Calculated lattice parameter a, effective electron mass and density for crystals with the spinel structure

Values of lattice parameter a, effective electron mass and density for 12 crystals with the spinel structure. They were calculated in VASP 6.6.1 with PBE.

| crystal | a (Å) | electron mass (mₑ) | density (g/cm³) |
|---|---|---|---|
| Cr2CdSe4 | 10.867 | 0.139 | 5.511 |
| Mg2SiO4 | 8.142 | 0.381 | 3.463 |
| K2WO4 | 10.110 | 0.611 | 4.192 |
| Mg2ZrO4 | 8.705 | 0.398 | 4.105 |
| Na2WO4 | 9.250 | 0.538 | 4.932 |
| CaY2Se4 | 12.026 | 0.507 | 4.077 |
| ZnGa2O4 | 8.464 | 0.224 | 5.890 |
| Li2WO4 | 8.554 | 2.658 | 5.554 |
| In2HgS4 | 11.056 | 0.047 | 5.489 |
| La2CdS4 | 11.778 | 0.255 | 4.215 |
| ZnRh2O4 | 8.617 | 0.507 | 6.959 |
| Rb2WO4 | 10.500 | 0.651 | 4.806 |

There is no clear link between lattice parameter a and density here. Mg2ZrO4 and ZnRh2O4 have nearly the same lattice parameter a, 8.705 Å and 8.617 Å. Their density differs clearly: 4.105 g/cm³ for Mg2ZrO4, 6.959 g/cm³ for ZnRh2O4.